Electron affinity, ionisation energy and band gap of films that contain oxygen

The following table collects calculated electron affinity, ionisation energy and band gap for 9 films that contain oxygen. We obtain them with PBEsol in CP2K. The crystal structures come from an earlier relaxation with r2SCAN.

| crystal | crystal structure | film | electron affinity (eV) | ionisation energy (eV) | band gap (eV) |
|---|---|---|---|---|---|
| HfO2(110) | I4_1/amd | 8.4 Å | 2.42 | 6.37 | 3.949 |
| Li2MgZrO4(100) | I-4m2 | 10.5 Å | 2.32 | 5.38 | 3.064 |
| ScTaO4(010) | P-1 | 5.1 Å | 1.07 | 3.95 | 2.877 |
| TaNbO5(010) | P2_1/m | 3.8 Å | 4.14 | 6.82 | 2.682 |
| BaO2(001) | I4/mmm | 10.1 Å | 2.19 | 4.41 | 2.217 |
| In2O3(0001) | R-3c | 4.8 Å | 4.48 | 5.63 | 1.144 |
| SiGeO4(001) | P-42_1m | 11.2 Å | 5.49 | 6.47 | 0.975 |
| TaCrO4(110) | I4_1md | 4.6 Å | 5.04 | 5.91 | 0.872 |
| LiGaPb2O6(10-10) | P-31m | 9.3 Å | 5.70 | 6.14 | 0.438 |

Of all entries, HfO2(110) has the largest band gap, at 3.949 eV, and LiGaPb2O6(10-10) the smallest band gap, at 0.438 eV. Crystals with a larger electron affinity mostly have a smaller band gap. HfO2(110) runs against this tendency: its electron affinity is larger than that of ScTaO4(010) (2.42 eV against 1.07 eV), yet its band gap is larger (3.949 eV against 2.877 eV).